Crystals that contain silicon: volume per atom and formation energy

The data set covers 10 crystals that contain silicon. Their volume per atom and formation energy are computed values, from PBE calculations run in VASP 6.6.1.

```
crystal	structure	volume per atom (Å³)	formation energy (eV/atom)
Ba3SiS	Pm-3m	42.67	-0.677
Nd6Ni2Si3	Pm	24.50	-0.486
Tb4Mn7Si6	Im-3m	16.70	-0.410
Zr6AlSiC4	P-6m2	15.62	-0.842
Pt7IrSi8	Pm	15.22	-0.688
MoSiGe	P2_1/m	15.16	-0.306
Ca3Ni7Si4	Pnnm	14.96	-0.413
W5Si9Sn	Fmm2	14.33	-0.182
Si3Sn2C5	P3m1	12.79	0.318
Ta6Mn16Si7	R-3m	12.61	-0.408
```

- In most cases, the entries with a larger volume per atom are those with a lower formation energy.
- Ba3SiS and Zr6AlSiC4 go against this tendency. The volume per atom of Ba3SiS is larger (42.67 Å³ compared with 15.62 Å³), but its formation energy, at -0.677 eV/atom, is higher than the -0.842 eV/atom of Zr6AlSiC4.
- Nd6Ni2Si3 and Pt7IrSi8 also run against the trend. At 24.50 Å³, the volume per atom of Nd6Ni2Si3 is larger than that of Pt7IrSi8, which is 15.22 Å³. Even so, Nd6Ni2Si3 has the higher formation energy: -0.486 eV/atom, compared with -0.688 eV/atom for Pt7IrSi8.
- Si3Sn2C5 (12.79 Å³) and Ta6Mn16Si7 (12.61 Å³) are almost matched in volume per atom, yet their formation energy differs noticeably, at 0.318 eV/atom and -0.408 eV/atom respectively.